Calculated mean nearest-neighbour distance and band gap for sheets that contain antimony

The table lists the mean nearest-neighbour distance and band gap of 11 sheets that contain antimony, calculated with optB88-vdW in CP2K 2026.2.

```
crystal      mean nearest-neighbour distance (Å)  band gap (eV)
Sb2As2Te5S                                2.8380          0.294
Sc2SbAsTe5S                               2.7347          0.353
In2Sb2Te5S                                2.8663          0.517
BiSb3Se6                                  2.8556          0.687
Sb2Te3                                    3.0939          0.718
SbAsTe2Se                                 2.9405          0.722
BiSb3Te6                                  3.0755          0.798
Bi2Sb2Te5S                                2.9909          0.856
BiSb3S6                                   2.6800          0.885
Sc2Sb2Te5S                                2.8012          0.910
Bi5SbS9                                   2.7793          0.960
```

Comparing mean nearest-neighbour distance with band gap for these crystals gave no clear tendency in either direction. Bi5SbS9 had the largest band gap in the table (0.960 eV), and Sb2As2Te5S had the smallest band gap (0.294 eV).